Below are the mean nearest-neighbour distances of 18 crystals that contain aluminium. They were calculated, not measured. The method was PET-MAD-S 1.6, and the program was UPET 0.3.1. The column of mean atomic mass was not calculated. It is derived from each formula.

```
crystal	mean nearest-neighbour distance (Å)	mean atomic mass (u)
AlCd2Ag (F-43m)	2.923	89.9
AlAg (CsCl type)	2.783	67.4
KLaAl2Ge2 (Pmm2)	2.771	62.9
TiAl (P2/m)	2.732	37.4
Al3Ga2InSb6 (Cm)	2.675	88.8
AlIn3SbAs3 (Amm2)	2.575	89.7
Al2Cu3Rh3 (R-3m)	2.519	69.2
AlGa (Aem2)	2.518	48.4
Al4Bi2AsP (Pm)	2.503	79.0
CaAlInTe2S2 (C2)	2.461	71.6
AlCd2AgS4 (Pmn2_1)	2.365	61.0
AlB4Sb5 (R3m)	2.306	67.9
AlGa2As2N (P3m1)	2.197	55.0
ScAl2In3N6 (C2)	2.135	44.0
AlB2P3 (P3m1)	2.026	23.6
TiAlCN (P3m1)	2.015	25.2
Y2AlGaN4 (P3m1)	2.000	41.3
Al2GaInN4 (P3m1)	1.932	36.8
```

Where the mean nearest-neighbour distance is larger, the mean atomic mass is mostly higher too. Compare TiAl with AlB4Sb5. TiAl has the larger mean nearest-neighbour distance of the two, 2.732 Å against 2.306 Å. Its mean atomic mass is still lower, 37.4 u against 67.9 u. This pair is an exception. The largest mean nearest-neighbour distance in the table belongs to AlCd2Ag, with 2.923 Å. The smallest belongs to Al2GaInN4, with 1.932 Å.

These calculations do not show whether every crystal here can be made. Some of them exist only on paper.